### Log entry: product of resistivity and mean free path and maximum zone-centre phonon frequency without LO shift of crystals that contain molybdenum

The table below lists product of resistivity and mean free path and maximum zone-centre phonon frequency without LO shift for 13 crystals that contain molybdenum, all calculated with PBEsol in the unnamed code.

```
crystal    structure  resistivity × mean free path (×10⁻¹⁶ Ω m²)  max. phonon at Γ, no LO shift (cm⁻¹)
AgIrWMo         Pmm2                                        9.82                                 238.7
TiTaMo          I4mm                                        6.28                                 240.9
AgMo3         P4/mmm                                        8.52                                 255.6
NbMo       CsCl type                                        6.15                                 256.6
Co2WMo          Cmmm                                        7.49                                 261.8
NbWMo2          P2/m                                        8.45                                 261.9
TaNbMo4         Cmmm                                        8.67                                 271.0
HfTaMo4         Cmmm                                        8.74                                 272.2
Mo2SbAs        P-6m2                                       12.32                                 283.2
AlMo3         P4/mmm                                        9.05                                 346.8
HfMoSi          Fmmm                                       13.68                                 431.6
HfMoN           P3m1                                       14.27                                 571.8
Hf2TiMoN2       Amm2                                       14.78                                 624.2
```

There is a general tendency for a higher maximum zone-centre phonon frequency without LO shift to come with a larger product of resistivity and mean free path. NbWMo2 and AgIrWMo don't fit this. The maximum zone-centre phonon frequency without LO shift of NbWMo2 is higher (261.9 cm⁻¹ vs. 238.7 cm⁻¹), but its product of resistivity and mean free path of 8.45 ×10⁻¹⁶ Ω m² is smaller than the 9.82 ×10⁻¹⁶ Ω m² of AgIrWMo.

The product of resistivity and mean free path runs from 6.15 ×10⁻¹⁶ Ω m² for NbMo up to 14.78 ×10⁻¹⁶ Ω m² for Hf2TiMoN2. The 4 crystals that contain hafnium have a mean product of resistivity and mean free path of 12.87 ×10⁻¹⁶ Ω m². For the others the mean is 8.53 ×10⁻¹⁶ Ω m².